### Computed values of Poisson's ratio, formation energy and lattice parameter a for crystals of space group P2/m that contain bromine

The table below lists the Poisson's ratio, formation energy and lattice parameter a of 6 crystals of space group P2/m that contain bromine. All values were calculated with PET-OMat-S+D3(BJ) using UPET.

| crystal | Poisson's ratio | formation energy (eV/atom) | a (Å) |
|---|---|---|---|
| CaCdBr4 | 0.285 | -1.72 | 6.30 |
| ScAgBr4 | 0.305 | -1.48 | 6.19 |
| Al2PBrCl2 | 0.254 | -1.16 | 6.65 |
| TaBiBr8 | 0.288 | -1.04 | 6.24 |
| TaAsBr8 | 0.247 | -0.91 | 6.05 |
| TaPBr8 | 0.241 | -0.83 | 5.97 |

Of all entries, the Poisson's ratio of ScAgBr4 is the highest, with 0.305. The Poisson's ratio of TaPBr8 is the lowest, with 0.241. A tendency is seen for the formation energy to decrease as the Poisson's ratio increases: crystals with a higher Poisson's ratio mostly show a lower formation energy.

Comparison of ScAgBr4 with CaCdBr4 shows a departure from this pattern. The Poisson's ratio of ScAgBr4 is higher (0.305 compared with 0.285), whereas its formation energy is higher (-1.48 eV/atom compared with -1.72 eV/atom). Of the crystals listed, 3 contain tantalum. Their mean Poisson's ratio is 0.259, against 0.281 for the others.